**Table of elastic constant C11 and shear modulus for crystals of three elements**

In this exercise we look at 8 crystals of three elements. Their elastic constant C11 and shear modulus were calculated with PET-OMAD-S, using UPET, and are listed in the table. One column is not a calculated result: the mean atomic mass, which is fixed by the formula.

```
crystal   structure  C11 (GPa)  mean atomic mass (u)  shear modulus (GPa)
HfNbB4       P6/mmm     538.04                 52.44                197.0
ReWO6        P4/mbm     274.38                 58.26                122.4
TaW2Mo        F-43m     404.97                161.15                 97.6
Ru4Si3C          R3     355.82                 62.57                 90.2
Ir6Si2Ge        P-6     308.98                142.46                 39.6
LiPd2Sn     Heusler     116.24                 84.62                 17.3
LiBiTe2        R-3m      59.90                117.78                 17.3
HfSnTe4         I-4      21.13                134.60                  9.3
```

HfNbB4 has the highest shear modulus in the table, 197.0 GPa, and HfSnTe4 the lowest, 9.3 GPa. In most cases, a crystal with a higher elastic constant C11 also has a higher shear modulus. Compare Ru4Si3C with ReWO6. The elastic constant C11 of Ru4Si3C is higher (355.82 GPa against 274.38 GPa), while its shear modulus is lower (90.2 GPa against 122.4 GPa).